The table lists the density, lattice parameter a and minimum direct gap of 8 crystals of space group Pmmn, calculated with optB88-vdW in SIESTA 5.4.2. No calculation is needed for the mean atomic mass, which follows from the composition given by the formula.

```
crystal  mean atomic mass (u)  density (g/cm³)  a (Å)  minimum direct gap (eV)
HfTiO4                   48.4             7.56   3.48                    2.236
CaMgO2                   24.1             3.37   3.18                    4.256
AlIO                     56.6             4.70   3.57                    2.058
MgCdO2                   42.2             6.03   3.16                    1.553
MgZnO2                   30.4             5.15   3.04                    2.889
HfBrN                    90.8             7.09   3.58                    2.060
AlClO                    26.1             2.87   3.20                    5.697
Sb2O3                    58.3             5.78   3.43                    0.762
```

A larger minimum direct gap is, for most entries, accompanied by a lower mean atomic mass. HfBrN and MgCdO2 run counter to this tendency. With 2.060 eV, HfBrN has a larger minimum direct gap than MgCdO2 with 1.553 eV, but a higher mean atomic mass: 90.8 u compared with 42.2 u. A similar minimum direct gap does not imply a similar mean atomic mass: AlIO and HfBrN agree closely in minimum direct gap (2.058 eV and 2.060 eV), yet their mean atomic masses are 56.6 u and 90.8 u.